This table gives calculated mean nearest-neighbour distance, formation energy and density for 8 crystals of space group Cmmm. The method is PBEsol, and the program is SIESTA. Unlike the other columns, the mean atomic mass comes from the chemical formula, not from the calculations.

<table>
<tr><th>crystal</th><th>mean nearest-neighbour distance (Å)</th><th>mean atomic mass (u)</th><th>formation energy (eV/atom)</th><th>density (g/cm³)</th></tr>
<tr><td>CrNF</td><td>1.907</td><td>28</td><td>-1.2016</td><td>4.56</td></tr>
<tr><td>TaVO5</td><td>1.829</td><td>45</td><td>-2.4626</td><td>4.33</td></tr>
<tr><td>Ba2SrHf2TiO9</td><td>2.164</td><td>61</td><td>-3.5287</td><td>7.45</td></tr>
<tr><td>LaTaO4</td><td>2.049</td><td>64</td><td>-3.1156</td><td>7.24</td></tr>
<tr><td>CuRu</td><td>2.551</td><td>82</td><td>0.4125</td><td>10.67</td></tr>
<tr><td>BiSbSeO2</td><td>2.467</td><td>88</td><td>-0.9879</td><td>8.15</td></tr>
<tr><td>Ag3Rh</td><td>2.767</td><td>107</td><td>0.1836</td><td>11.17</td></tr>
<tr><td>TaV2W3</td><td>2.633</td><td>139</td><td>-0.0546</td><td>15.21</td></tr>
</table>

Crystals with a larger mean nearest-neighbour distance mostly have a higher density as well. Ag3Rh and TaV2W3 go against the tendency. With 2.767 Å against 2.633 Å, the mean nearest-neighbour distance of Ag3Rh is larger, while its density, 11.17 g/cm³, is lower than that of TaV2W3, 15.21 g/cm³. Of all entries, TaV2W3 shows the highest density and TaVO5 the lowest density.